### Calculated formation energy and density for crystals of three elements

For 13 crystals of three elements, I calculated the formation energy and density with rev-vdW-DF2 in VASP, and the results are in the table below. Unlike the other columns, the mean atomic mass is simply worked out from the formula.

| crystal | formation energy (eV/atom) | mean atomic mass (u) | density (g/cm³) |
|---|---|---|---|
| CrAlC (R-3m) | 0.48 | 30.3 | 4.85 |
| Sc2GeTe4 (R-3m) | -0.29 | 96.1 | 5.32 |
| Sn3Se4S2 (C2/m) | -0.39 | 81.8 | 5.37 |
| Ga2TeSe (P6_3mc) | -0.42 | 86.5 | 5.15 |
| WMoS6 (P4cc) | -0.44 | 59.0 | 4.09 |
| FeIBr (R3m) | -0.48 | 87.5 | 5.35 |
| GaIn7Se8 (Cm) | -0.49 | 94.1 | 5.34 |
| Mo3AsP2 (P-62c) | -0.51 | 70.8 | 7.81 |
| W3MoSe8 (Pmm2) | -0.58 | 106.6 | 8.60 |
| AlSiS (R-3m) | -0.67 | 29.0 | 2.24 |
| MnSeO4 (Pnma) | -1.01 | 33.0 | 4.09 |
| MnSeO4 (Ama2) | -1.12 | 33.0 | 4.21 |
| SnPbO2 (Pmn2_1) | -1.29 | 89.5 | 7.83 |

W3MoSe8 has the highest density in the table, at 8.60 g/cm³, and AlSiS the lowest, at 2.24 g/cm³. On the whole, the mean atomic mass rises with the density in this table. Mo3AsP2 and Sc2GeTe4 go the other way. The density is 7.81 g/cm³ for Mo3AsP2 and 5.32 g/cm³ for Sc2GeTe4, so higher for Mo3AsP2, but the mean atomic mass of Mo3AsP2 is lower, 70.8 u against 96.1 u. It may look odd that Sc2GeTe4 is less dense than Mo3AsP2 when its atoms are heavier. They just take up more room, 30.002 Å³ per atom against 15.045 Å³, and density is mass divided by that volume. On average, the density is 3.90 g/cm³ for the 3 crystals that contain sulfur and 5.85 g/cm³ for the others.